Using LDA within VASP 6.6.1, we calculated the band gap and electron affinity of 6 sheets that contain molybdenum. The results are collected in the table. Structural relaxation preceded the present calculations and was carried out with PBE+D3(BJ).

| crystal | form | band gap (eV) | electron affinity (eV) |
|---|---|---|---|
| ZrMo2O8 | 2 layers | 3.17 | 5.944 |
| MoS2 | 2 layers | 1.15 | 4.483 |
| MoSe2 | 3 layers | 0.87 | 4.349 |
| WMoSe4 | 3 layers | 0.91 | 4.267 |
| Mo2SeS3 | single layer | 1.71 | 4.262 |
| WMoS4 | single layer | 1.79 | 4.254 |

Of all entries, ZrMo2O8 shows the largest band gap, 3.17 eV, whereas the band gap of MoSe2, 0.87 eV, is the smallest. For the crystals listed, the band gap shows no evident dependence on the electron affinity. The mean band gap is 1.16 eV for the 3 crystals that contain selenium and 2.04 eV for all others.